### Lattice parameter c and formation energy of crystals of the NiAs type

This page collects calculated lattice parameter c and formation energy for 13 crystals of the NiAs type. The calculations used PET-MAD-S 1.6 in UPET. Mean atomic masses were not calculated. They were taken from the formulas.

```
crystal	mean atomic mass (u)	c (Å)	formation energy (eV/atom)
VN	32	5.193	-1.2557
NaBr	51	7.466	-1.8381
PtSn	157	5.479	-0.6056
GaSe	74	6.686	-0.3022
WP	107	6.404	-0.3541
ZrSi	60	7.056	-0.5537
SiSn	73	6.801	0.5434
VC	31	5.296	-0.3942
PdBi	158	5.683	-0.3028
PbC	110	6.289	1.9013
InSe	97	7.279	-0.4837
CdSe	96	6.732	-0.6400
AgSn	113	5.568	0.1084
```

Knowing the mean atomic mass tells little about the lattice parameter c here.